Shear modulus, electronic permittivity and bulk modulus across crystals that contain phosphorus

This table gives calculated shear modulus, electronic permittivity and bulk modulus for 9 crystals that contain phosphorus. The calculations used LDA and were run in the unnamed code.

```
crystal,shear modulus (GPa),electronic relative permittivity,bulk modulus (GPa)
Li3PSeS3 (Cm),12,4.8,36.9
Li3PSe2S2 (Fmm2),11,5.0,34.9
Li3PSe3S (Cm),10,5.4,33.5
Li3PSe4 (I-42m),9,5.6,32.5
Al3AsP2 (P3m1),45,8.7,84.9
Al2AsP (R3m),44,8.9,82.4
Al2AsP (P3m1),44,8.9,82.5
ZrPCl (P3m1),22,10.9,34.0
Ga2BP3 (Cc),77,11.1,111.0
```

- Ordering the crystals by rising electronic permittivity puts them roughly in order of rising shear modulus too.
- Li3PSe4 and Li3PSeS3 are an exception. Li3PSe4 has a higher electronic permittivity than Li3PSeS3 (5.6 and 4.8), but a lower shear modulus (9 GPa and 12 GPa).
- ZrPCl and Al3AsP2 break the pattern too. With 10.9, ZrPCl has the higher electronic permittivity of the two, while Al3AsP2 has 8.7. Even so, ZrPCl has the lower shear modulus: 22 GPa, compared with 45 GPa for Al3AsP2.
- The electronic permittivity is highest for Ga2BP3 (11.1) and lowest for Li3PSeS3 (4.8).
- The mean electronic permittivity is 5.2 among the 4 crystals that contain selenium and 9.7 among the others.
- The electronic permittivity of ZrPCl (10.9) is close to that of Ga2BP3 (11.1). Their shear modulus, however, differs clearly, at 22 GPa against 77 GPa.